The effective hole mass and effective electron mass of crystals of four elements from calculation

The effective hole mass and effective electron mass reported here for 16 crystals of four elements are calculated values. I obtained them with PBE+D3(BJ), as implemented in SIESTA 5.4.2, and list them in the table. The structures used here had been relaxed with PBEsol in advance. The mean atomic mass column requires no calculation, as it is determined by the formula of each crystal.

```
crystal,mean atomic mass (u),hole mass (mₑ),electron mass (mₑ)
Mg2SiGeO6 (Cc),24.53,3.760,0.43
Si2GeSnO8 (Pm),31.29,1.437,0.33
Al2GaInS6 (Pm),43.09,0.963,0.38
B3SbAsP (Cm),43.35,0.257,0.29
InGaZnO4 (R3m),44.85,1.096,0.19
La2AlGaO6 (P4/mcc),47.05,1.138,0.61
La2AlGaO6 (P4/mbm),47.05,1.429,0.60
Sr2Li2TeC (Pmn2_1),54.79,0.456,0.19
Cs2RbInF6 (Fm-3m),58.01,1.918,0.51
Al8Sb4As3P (R3m),59.91,0.212,0.13
Zn2CdSeS2 (P3m1),64.38,0.355,0.13
AlGaInAs3 (P1),72.72,0.123,0.05
GaIn4AsP4 (Cm),72.78,0.133,0.06
Al2GaIn2As5 (R3m),72.79,0.104,0.05
Cs4Sn3PbCl12 (Im-3m),76.02,0.096,0.18
CsRbPb2Cl6 (P4/mmm),84.55,0.185,0.26
```

I find the largest effective hole mass for Mg2SiGeO6 (3.760 mₑ) and the smallest effective hole mass for Cs4Sn3PbCl12 (0.096 mₑ). On the whole, the effective electron mass rises with the effective hole mass: where the effective hole mass is larger, the effective electron mass is mostly larger too. This does not hold for Mg2SiGeO6 and La2AlGaO6 (P4/mcc). Although Mg2SiGeO6 has the larger effective hole mass (3.760 mₑ against 1.138 mₑ), its effective electron mass (0.43 mₑ) is smaller than that of La2AlGaO6 (P4/mcc) (0.61 mₑ). Splitting the table, the 5 crystals that contain oxygen average 1.772 mₑ in effective hole mass, while the others average 0.437 mₑ.